**Selected crystals that contain cadmium: calculated band gap and volume per atom**

The 17 crystals that contain cadmium below are listed with their band gap and volume per atom, computed by r2SCAN in the unnamed plane-wave code. The column of mean atomic mass is obtained directly from the composition.

```
crystal               band gap (eV)  mean atomic mass (u)  volume per atom (Å³)
In2Cd3Ag3 (Fmmm)               0.00                   111                  20.2
ZnCd4Te4Se (I-4m2)             1.10                   110                  32.5
CdPd (CsCl type)               0.00                   109                  17.0
CaCd2Sb2 (P-3m1)               0.53                   102                  28.9
CdHg2S3 (P3m1)                 0.24                   102                  25.8
MgCdTe2 (P3m1)                 1.84                    98                  34.5
Zn3Cd8HgSe10S2 (P1)            1.10                    90                  26.7
Li2CdSiTe4 (I-4)               2.05                    83                  31.1
ScCdGe (P6_3mc)                0.00                    77                  19.7
MgCd (CsCl type)               0.00                    68                  20.9
CdO (P6_3/mmc)                 0.18                    64                  15.3
Cd2SnO4 (Imma)                 0.85                    58                  14.0
AlInCd2O5 (P6_3/mmc)           0.76                    50                  13.1
MgZn4CdO6 (Cm)                 1.24                    41                  12.5
Ca3CdCu2O6 (P2/m)              0.00                    38                  12.5
CdSiO3 (R-3)                   3.10                    38                  10.3
Mg2ZnCdO4 (P4/mmm)             0.89                    36                  10.6
```

Extremes of volume per atom: maximum 34.5 Å³ (MgCdTe2), minimum 10.3 Å³ (CdSiO3). Crystals with a higher mean atomic mass tend to have a larger volume per atom.

A deviation: In2Cd3Ag3 has mean atomic mass 111 u and volume per atom 20.2 Å³, while MgCdTe2 has mean atomic mass 98 u and volume per atom 34.5 Å³. Although the mean atomic mass of In2Cd3Ag3 is higher, its volume per atom is smaller. Comparison of CdPd with Li2CdSiTe4 gives a further exception. For mean atomic mass, CdPd gives 109 u and Li2CdSiTe4 gives 83 u, so CdPd has the higher mean atomic mass. For volume per atom, CdPd gives 17.0 Å³ and Li2CdSiTe4 gives 31.1 Å³, so the volume per atom of CdPd is smaller.